## Calculated values of bulk modulus and volume per atom: crystals that contain tantalum

The following values of bulk modulus and volume per atom for 8 crystals that contain tantalum are calculated, not measured. The calculations used PBE as implemented in the unnamed code. Mean atomic masses are taken from the chemical formula rather than from the calculations.

```
crystal       structure  bulk modulus (GPa)  mean atomic mass (u)  volume per atom (Å³)
TaNbCN             Pmm2               300.4                    75                 11.24
TaRuN2            P-3m1               304.9                    78                 10.42
TaV2        cubic Laves               196.9                    94                 15.12
TaSi          rock salt               162.5                   105                 17.06
TaSiC2             P3m1               205.7                    58                 12.41
K4TaSbO6             P3                37.2                    46                 17.85
Sc2Ta2GaAs         F222               130.2                    99                 18.27
TaNb2N3              Cm               320.4                    68                 10.95
```

The volume per atom is largest for Sc2Ta2GaAs, at 18.27 Å³, and smallest for TaRuN2, at 10.42 Å³. Crystals with a larger volume per atom generally have a lower bulk modulus, though not without exception. The tendency does not hold for Sc2Ta2GaAs and K4TaSbO6. Although Sc2Ta2GaAs has a larger volume per atom (18.27 Å³, against 17.85 Å³ for K4TaSbO6), its bulk modulus of 130.2 GPa is higher than the 37.2 GPa of K4TaSbO6. Splitting the table, the 3 crystals that contain nitrogen give a mean volume per atom of 10.87 Å³, while the others give 16.14 Å³.

Measured volumes are generally a little smaller than those from PBE, so measured densities tend to be slightly higher.